### Results for crystals that contain carbon: formation energy and maximum atomic spin moment

For 6 crystals that contain carbon, the table shows formation energy and maximum atomic spin moment. These are results of PBEsol calculations run in GPAW. The column of mean atomic mass needs no calculation, only the formula.

\begin{tabular}{lrrrr}
\hline
crystal & structure & formation energy (eV/atom) & max. spin moment of an atom (μB) & mean atomic mass (u) \\
\hline
Hf2VCN2 & I4mm & -1.291 & 0.47 & 74.7 \\
Zr3V3C4 & P3m1 & -0.457 & 0.79 & 47.5 \\
Ta6VSiC4 & P-6m2 & -0.491 & 1.00 & 101.1 \\
Zr3Ta2CrC6 & P3m1 & -0.672 & 1.62 & 63.3 \\
ScMnC2 & R-3m & -0.150 & 1.91 & 31.0 \\
CaMnB4C4 & P4/m & 0.067 & 4.02 & 18.6 \\
\hline
\end{tabular}

At the top of the range in formation energy stands CaMnB4C4, with 0.067 eV/atom. At the bottom stands Hf2VCN2, with -1.291 eV/atom. As a rule, though with exceptions, a crystal with a higher formation energy here has a lower mean atomic mass. One exception: Ta6VSiC4 has a higher formation energy than Hf2VCN2, -0.491 eV/atom against -1.291 eV/atom, but a higher mean atomic mass, 101.1 u against 74.7 u.